For this exercise I calculated the maximum gap near the Fermi level, change in volume per atom and substitution energy of 18 phosphorus-doped crystals with PBEsol, running VASP, and collected the results in the table below.

<table>
<tr><th>crystal</th><th>crystal structure</th><th>defect</th><th>max. gap near the Fermi level (eV)</th><th>change in volume (%)</th><th>substitution energy (eV)</th></tr>
<tr><td>RbYSO</td><td>Pmm2</td><td>P-doped, cell of 32 atoms</td><td>0.55</td><td>0.500</td><td>2.69</td></tr>
<tr><td>Cd2SeS</td><td>Cm</td><td>P-doped, cell of 24 atoms</td><td>0.57</td><td>-0.104</td><td>2.20</td></tr>
<tr><td>Zn2TeSe</td><td>P3m1</td><td>P-doped, cell of 36 atoms</td><td>0.56</td><td>-2.330</td><td>0.77</td></tr>
<tr><td>Cs6ZnSnS6</td><td>Cm</td><td>P-doped, cell of 28 atoms</td><td>1.53</td><td>0.242</td><td>2.48</td></tr>
<tr><td>Ta2O5</td><td>Cmmm</td><td>P-doped, cell of 28 atoms</td><td>0.71</td><td>2.363</td><td>7.26</td></tr>
<tr><td>Zn2SeS</td><td>P-4m2</td><td>P-doped, −0.8% biaxial strain in the (001) plane, cell of 32 atoms</td><td>1.49</td><td>-0.592</td><td>1.89</td></tr>
<tr><td>Na3AsSe3</td><td>P2_13</td><td>P-doped, cell of 28 atoms</td><td>1.85</td><td>-0.100</td><td>0.09</td></tr>
<tr><td>Zn2HgS3</td><td>P3m1</td><td>P-doped, cell of 36 atoms</td><td>0.21</td><td>-0.102</td><td>1.41</td></tr>
<tr><td>Si</td><td>diamond</td><td>P-doped, cell of 54 atoms</td><td>0.40</td><td>-0.501</td><td>0.12</td></tr>
<tr><td>Al5GaAs6</td><td>Pmm2</td><td>P-doped, cell of 24 atoms</td><td>1.31</td><td>-0.976</td><td>-0.19</td></tr>
<tr><td>AlGa4Sb5</td><td>Cm</td><td>P-doped, cell of 30 atoms</td><td>0.30</td><td>-2.378</td><td>-0.35</td></tr>
<tr><td>ScZnGaO4</td><td>R3m</td><td>P-doped, cell of 28 atoms</td><td>0.69</td><td>4.500</td><td>6.63</td></tr>
<tr><td>Ga3AlN4</td><td>P3m1</td><td>P-doped, cell of 32 atoms</td><td>1.16</td><td>4.286</td><td>3.16</td></tr>
<tr><td>Zn6SeS5</td><td>P3m1</td><td>P-doped, cell of 48 atoms</td><td>1.53</td><td>0.300</td><td>2.32</td></tr>
<tr><td>Al2Ga3As5</td><td>Cm</td><td>P-doped, cell of 30 atoms</td><td>1.06</td><td>-0.790</td><td>-0.20</td></tr>
<tr><td>TiSiC2</td><td>P3m1</td><td>P-doped, cell of 48 atoms</td><td>0.91</td><td>2.345</td><td>0.97</td></tr>
<tr><td>BaNa2S2</td><td>P-3m1</td><td>P-doped, cell of 30 atoms</td><td>2.25</td><td>0.900</td><td>3.45</td></tr>
<tr><td>BN</td><td>zinc blende</td><td>P-doped, cell of 54 atoms</td><td>3.42</td><td>3.395</td><td>6.98</td></tr>
</table>

On the whole, change in volume per atom rises with substitution energy in this table, though not in every case. There are exceptions, such as P-doped Cs6ZnSnS6 and P-doped TiSiC2: P-doped Cs6ZnSnS6 has the higher substitution energy (2.48 eV against 0.97 eV), yet its change in volume per atom is smaller (0.242 % against 2.345 %). No crystal in the table has a substitution energy above that of P-doped Ta2O5 (7.26 eV) or below that of P-doped AlGa4Sb5 (-0.35 eV). Among the 3 crystals that contain oxygen, the substitution energy averages 5.53 eV. The remaining crystals average 1.67 eV.